Calculated with PET-MAD-S 1.6+D3(BJ) in UPET: mean nearest-neighbour distance, layer spacing and interlayer binding energy of 13 sheets that contain tellurium.

<table>
<tr><th>crystal</th><th>form</th><th>mean nearest-neighbour distance (Å)</th><th>layer spacing (Å)</th><th>binding energy of the two layers (J/m²)</th></tr>
<tr><td>ScSbTeSe2</td><td>parallel, Te over a deeper Se</td><td>2.81</td><td>9.69</td><td>0.4419</td></tr>
<tr><td>ScSbTe3</td><td>parallel, Te over Sb</td><td>2.93</td><td>10.44</td><td>0.3771</td></tr>
<tr><td>As2Te2S</td><td>parallel, Te over As</td><td>2.76</td><td>9.81</td><td>0.3458</td></tr>
<tr><td>Sc2Te2Se</td><td>parallel, Te over Te</td><td>2.78</td><td>9.91</td><td>0.3316</td></tr>
<tr><td>Bi2Te2Se</td><td>parallel, Te over Bi</td><td>3.05</td><td>10.40</td><td>0.3094</td></tr>
<tr><td>WTeSe</td><td>turned 180°, Te over Se</td><td>2.60</td><td>7.44</td><td>0.2989</td></tr>
<tr><td>MoTeSe</td><td>parallel, Se over Te</td><td>2.60</td><td>7.28</td><td>0.2863</td></tr>
<tr><td>Sb2TeSe2</td><td>parallel, Se over Te</td><td>2.90</td><td>10.81</td><td>0.1956</td></tr>
<tr><td>BiSbTe2Se</td><td>turned 180°, Te over Te</td><td>3.01</td><td>11.19</td><td>0.1885</td></tr>
<tr><td>Bi2Te2S</td><td>parallel, Te over Te</td><td>3.01</td><td>11.09</td><td>0.1848</td></tr>
<tr><td>BiSbTe3</td><td>parallel, Te over Te</td><td>3.05</td><td>11.57</td><td>0.1811</td></tr>
<tr><td>Ga2TeSe</td><td>turned 180°, Se over Te</td><td>2.50</td><td>8.95</td><td>0.1655</td></tr>
<tr><td>GaInTe2</td><td>turned 180°, Te over Te</td><td>2.68</td><td>9.48</td><td>0.1519</td></tr>
</table>

Sorting by layer spacing does not bring out any clear order in interlayer binding energy. Averaged over the 3 crystals that contain scandium, the interlayer binding energy comes to 0.3835 J/m². Over the others it comes to 0.2308 J/m². 0.4419 J/m² for ScSbTeSe2 is the highest interlayer binding energy listed. The lowest is 0.1519 J/m², for GaInTe2.